LDA calculations in the unnamed code gave the lattice parameter b, mean nearest-neighbour distance and lattice parameter c listed here for 7 crystals of space group Pmn2_1 that contain nitrogen.

```
crystal,b (Å),mean nearest-neighbour distance (Å),c (Å)
HfWCN,5.7150,2.171,5.1787
Hf3MoN4,5.9704,2.209,5.1560
NbWCN,5.6571,2.170,5.0417
TaWCN,5.6636,2.171,5.0316
W3MoN4,5.6583,2.150,4.9021
RuWCN,5.6718,2.038,4.8752
VWCN,5.4411,2.107,4.8320
```

Crystals with a larger mean nearest-neighbour distance mostly have a larger lattice parameter c as well. The trend fails for Hf3MoN4 against HfWCN. With the larger mean nearest-neighbour distance (2.209 Å against 2.171 Å), Hf3MoN4 has the smaller lattice parameter c (5.1560 Å against 5.1787 Å). Down one group (VWCN 2.107 Å, NbWCN 2.170 Å, TaWCN 2.171 Å), the mean nearest-neighbour distance increases at every step.